### Table of maximum shift of a host atom and maximum gap near the Fermi level for point defects in crystals that contain lutetium

Below are 7 point defects in crystals that contain lutetium. Their maximum shift of a host atom and maximum gap near the Fermi level come from calculations with r2SCAN in the unnamed code.

```
crystal     crystal structure                                      defect  max. shift of a host atom (Å)  max. gap near the Fermi level (eV)
LuHS                   P4/nmm            H interstitial, cell of 25 atoms                           0.13                               0.808
LuTlSe2                  R-3m                Se vacancy, cell of 27 atoms                           0.42                               0.861
Lu4NbAlO10                 Cc  O vacancy (site 5 of 10), cell of 31 atoms                           0.92                               2.078
LuAsO4               I4_1/amd                As vacancy, cell of 47 atoms                           1.79                               2.080
Lu2O3                    Ia-3                 O vacancy, cell of 39 atoms                           0.05                               2.513
SrLu2O4                  Cmcm           Kr interstitial, cell of 29 atoms                           1.90                               2.670
LuAl2GaO6                  R3         Al-on-Ga antisite, cell of 40 atoms                           0.07                               5.161
```

For these crystals, the maximum shift of a host atom does not follow the maximum gap near the Fermi level in any clear way. Of all the crystals, the Al-on-Ga antisite in LuAl2GaO6 has the largest maximum gap near the Fermi level (5.161 eV). The H interstitial in LuHS has the smallest maximum gap near the Fermi level (0.808 eV).